Each of the 14 point defects in crystals that contain thallium below was calculated with PBEsol in VASP, and the table gives the resulting substitution energy and change in volume per atom.

```
crystal,crystal structure,defect,substitution energy (eV),change in volume (%)
In3TlN4,P3m1,"Al-doped, cell of 32 atoms",-2.373,-2.3
RbTlO,P4/nmm,"N-doped, cell of 24 atoms",4.834,-1.8
VTl3Se4,I-43m,"As-doped, cell of 32 atoms",2.048,-1.0
Ca2LiTl,Heusler,"Zn-doped, cell of 32 atoms",1.009,-0.6
TlMo3Se3,P6_3/m,"In-doped, cell of 28 atoms",0.332,-0.6
TlMo3Te3,P6_3/m,"In-doped, cell of 28 atoms",0.301,-0.5
Tl,hcp,"In-doped, cell of 36 atoms",0.055,-0.2
TlNi2S2,I4/mmm,"Fe-doped, cell of 25 atoms",-0.251,0.2
Zr3Tl,Pm-3n,"Bi-doped, cell of 32 atoms",-0.190,0.3
TlMo6Se8,R-3,"Br-doped, cell of 30 atoms",-0.254,0.6
VTl3S4,I-43m,"Se-doped, cell of 32 atoms",0.194,0.6
VTlO3,Pbcm,"P-doped, cell of 40 atoms",4.684,2.0
AlTlS2,P6_3/mmc,"In-doped, cell of 32 atoms",1.503,2.1
ZnGaTlO4,R3m,"Au-doped, cell of 28 atoms",4.401,2.8
```

The substitution energies do not follow the changes in volume per atom in any clear way in these data. Split by whether they contain oxygen, the crystals give mean substitution energies of 4.640 eV (the 3 that do) and 0.216 eV (the rest).

The energies listed are for neutral defects, where atoms are exchanged with the pure elements.